# Computed lattice parameter a and shear modulus: crystals of space group Fmm2 that contain antimony

The lattice parameter a and shear modulus of 16 crystals of space group Fmm2 that contain antimony in this table come from PET-OMat-S calculations in UPET.

\begin{tabular}{lrr}
\hline
crystal & a (Å) & shear modulus (GPa) \\
\hline
Ag12SnSb3 & 9.81 & 15.51 \\
Ag12Sn3Sb & 9.80 & 17.37 \\
In3Au12Sb & 9.77 & 12.91 \\
Li2Ag2Sn2Sb3As & 9.27 & 13.35 \\
AlGaIn2Sb4 & 9.09 & 21.77 \\
Li2Ag2Sn2SbAs3 & 8.97 & 17.12 \\
Al2In2Sb3As & 8.90 & 24.56 \\
Ga4In4Sb5AsP2 & 8.72 & 25.50 \\
Al2GaInSb2As2 & 8.59 & 28.82 \\
Al2In2SbAs3 & 8.56 & 28.69 \\
AlGa3Sb2As2 & 8.47 & 33.19 \\
Al3GaSb2As2 & 8.45 & 32.63 \\
Ga4In4SbAs5P2 & 8.42 & 30.09 \\
AlGa3Sb2P2 & 8.28 & 35.51 \\
Ga2B2Sb3P & 7.75 & 41.67 \\
In2B2SbP3 & 6.58 & 20.51 \\
\hline
\end{tabular}

Of all crystals here, Ag12SnSb3 has the largest lattice parameter a and In2B2SbP3 the smallest. A smaller lattice parameter a is mostly found in crystals whose shear modulus is higher.

An exception: Al2GaInSb2As2 has a higher shear modulus than In2B2SbP3 (28.82 GPa against 20.51 GPa), while its lattice parameter a is larger (8.59 Å against 6.58 Å). The 5 crystals that contain phosphorus have a mean lattice parameter a of 7.95 Å, the others one of 9.06 Å.